Table of maximum zone-centre phonon frequency without LO shift, band gap and mean nearest-neighbour distance for elemental crystals

The maximum zone-centre phonon frequency without LO shift, band gap and mean nearest-neighbour distance in this table rest on calculations with rSCAN in VASP 6.6.1 and cover 8 elemental crystals.

```
crystal       max. phonon at Γ, no LO shift (cm⁻¹)  band gap (eV)  mean nearest-neighbour distance (Å)
S (P3_121)                                  491.25           2.44                                 2.06
Si (diamond)                                518.04           0.78                                 2.35
Ge (diamond)                                297.18           0.28                                 2.46
Te (P3_121)                                 141.38           0.47                                 2.84
Sn (diamond)                                188.89           0.00                                 2.85
Cd (hcp)                                     98.01           0.00                                 2.99
Mg (hcp)                                    254.32           0.00                                 3.16
Pb (hcp)                                     55.51           0.00                                 3.48
```

The table shows a tendency for the maximum zone-centre phonon frequency without LO shift to be lower when the mean nearest-neighbour distance is larger. One exception involves Mg and Te. The mean nearest-neighbour distance of Mg (3.16 Å) exceeds that of Te (2.84 Å), while its maximum zone-centre phonon frequency without LO shift (254.32 cm⁻¹) is higher than that of Te (141.38 cm⁻¹).